Listed below are 9 crystals that contain nickel with their formation energy, elastic constant C12 and elastic constant C11. All values were calculated with PET-OMat-S, using UPET.

```
crystal      structure  formation energy (eV/atom)  C12 (GPa)  C11 (GPa)
NiCu2Ir           P3m1                        0.07      158.7      332.1
Co6Ni5Rh          P3m1                        0.03      136.4      330.5
AlCoNi2            R3m                       -0.11      114.2      274.3
MnFeNi9Pt         P4mm                       -0.09      150.9      256.1
FeCo4Ni3         P-4m2                       -0.02      135.6      254.2
Fe5Co6NiPt2       P4mm                       -0.06      148.2      233.1
Co2Ni           I4/mcm                        0.23      221.1      200.2
NiS          NiAs type                       -0.28      116.8      163.1
NiGe         CsCl type                       -0.07      124.9      140.6
```

The formation energy ranges from -0.28 eV/atom for NiS to 0.23 eV/atom for Co2Ni. Crystals with a higher elastic constant C12 mostly have a higher formation energy as well. Not every pair follows the tendency. MnFeNi9Pt has a higher elastic constant C12 than FeCo4Ni3 (150.9 GPa and 135.6 GPa), but its formation energy is lower (-0.09 eV/atom and -0.02 eV/atom).